Here we turn to 10 crystals that contain copper. Their entropy at 298 K, formation energy, volume per atom and elastic constant C13, as calculated with PBEsol in Quantum ESPRESSO 7.5, are listed in the table that follows.

| crystal | structure | entropy at 298 K (J/(K·mol of atoms)) | formation energy (eV/atom) | volume per atom (Å³) | C13 (GPa) |
|---|---|---|---|---|---|
| NiCu2Hg | P4/mmm | 36.5 | 0.08 | 13.1 | 132 |
| Al2CuIr | P4/mmm | 29.3 | −0.57 | 13.1 | 154 |
| AlCuPt2 | P4/mmm | 33.7 | −0.71 | 13.6 | 188 |
| ScCu2Si2 | I4/mmm | 26.3 | −0.56 | 14.2 | 102 |
| Al2Cu | I4/mcm | 27.9 | −0.18 | 14.4 | 66 |
| YCuO2 | P6_3/mmc | 25.0 | −2.43 | 15.0 | 97 |
| YCu | CsCl type | 42.8 | −0.23 | 19.9 | 52 |
| GaCuSe2 | I-42d | 36.1 | −0.45 | 21.4 | 59 |
| Ba2CuClO2 | R-3m | 34.2 | −2.16 | 24.5 | 34 |
| CuI | wurtzite | 44.2 | −0.28 | 26.1 | 34 |

Among the crystals, 3 contain aluminium. Their elastic constant C13 averages 136 GPa, and that of the others averages 73 GPa. We can see a general tendency here: where the volume per atom is larger, the elastic constant C13 is mostly lower. AlCuPt2 is one case that doesn't fit. Its volume per atom of 13.6 Å³ is larger than the 13.1 Å³ of NiCu2Hg. Its elastic constant C13 of 188 GPa is higher than the 132 GPa of NiCu2Hg.